**Films with (0001) faces, calculated ionisation energy and band gap**

Calculated ionisation energy and band gap for 10 films with (0001) faces. Method PBE0@PBE, program GPAW. Before the runs, all structures had been relaxed with PBE.

| crystal | crystal structure | film | ionisation energy (eV) | band gap (eV) |
|---|---|---|---|---|
| Al2O3(0001) | R-3c | 8.7 Å | 8.3 | 7.1 |
| SiO2(0001) | – | 7 Å, O at the surface | 10.2 | 6.2 |
| GeO2(0001) | P3_221 | 5.8 Å | 10.0 | 4.6 |
| Si3N4(0001) | P6_3/m | 7.3 Å | 7.1 | 4.0 |
| GaInO3(0001) | R-3 | 4.8 Å | 7.0 | 3.5 |
| In2O3(0001) | – | 10 Å, In at the surface | 8.0 | 3.4 |
| Ge15P2N18(0001) | – | 8 Å, P at the surface | 7.0 | 2.8 |
| Ge3N4(0001) | – | 8 Å, N at the surface | 7.2 | 2.6 |
| Li3Sb(0001) | P6_3/mmc | 4.2 Å | 3.8 | 2.4 |
| SiGe(0001) | R-3m | 12.9 Å, H-capped | 5.3 | 2.2 |

Crystals with a larger band gap mostly have a higher ionisation energy as well. GaInO3(0001) vs Ge3N4(0001): the band gap of GaInO3(0001) is larger (3.5 eV vs 2.6 eV), its ionisation energy lower (7.0 eV vs 7.2 eV). Contrary to the trend. Averaged over the 5 crystals that contain oxygen, the band gap is 5.0 eV. Over the rest it is 2.8 eV. Range of band gap: from 2.2 eV for SiGe(0001) to 7.1 eV for Al2O3(0001).